### The outward shift of the neighbours and maximum shift of a host atom of point defects in crystals that contain antimony

Calculations with PET-OMAD-S+D3(BJ) in UPET give the outward shift of the neighbours and maximum shift of a host atom for each of the 11 point defects in crystals that contain antimony in the table.

```
crystal,crystal structure,defect,mean outward shift of neighbours (Å),max. shift of a host atom (Å)
InAlSb2,I-42d,"Al-on-Sb antisite, cell of 32 atoms",-0.1,0.237
Sb2Se3,R-3m,"Se vacancy (3-fold site), cell of 34 atoms",-0.1,0.176
Ga2SbAs,P-4m2,"As-on-Ga antisite, cell of 32 atoms",0.1,0.124
BiSb3Te5Se,–,"Te vacancy (site 2 of 5), sheet, cell of 19 atoms",-0.3,0.467
In3SbP2,I-4m2,"P vacancy, cell of 29 atoms",-0.4,0.654
Sb4Te3Se3,Cm,"Sb vacancy (site 3 of 4), cell of 29 atoms",-0.1,0.279
Sb4Te3S3,R3m,"S-on-Te antisite (site 2 of 3), cell of 30 atoms",-0.1,0.085
AlGaInSb3,P3m1,"Al-on-Ga antisite, cell of 24 atoms",0.0,0.014
SnBiSbTe4,–,"Bi-on-Sb antisite, sheet, cell of 28 atoms",0.1,0.078
GaB3SbAs3,Pmm2,"B-on-As antisite (site 2 of 3), cell of 32 atoms",-0.3,0.361
Sb4Te5Se,P1,"Sb-on-Te antisite (site 1 of 5), cell of 30 atoms",-0.1,0.109
```

There is a general trend in the table. When the maximum shift of a host atom is larger, the outward shift of the neighbours is in most cases smaller. An exception can be seen in the As-on-Ga antisite in Ga2SbAs and the S-on-Te antisite in Sb4Te3S3. With a maximum shift of a host atom of 0.124 Å against 0.085 Å, the As-on-Ga antisite in Ga2SbAs has the larger maximum shift of a host atom, and still its outward shift of the neighbours is larger: 0.1 Å against −0.1 Å for the S-on-Te antisite in Sb4Te3S3.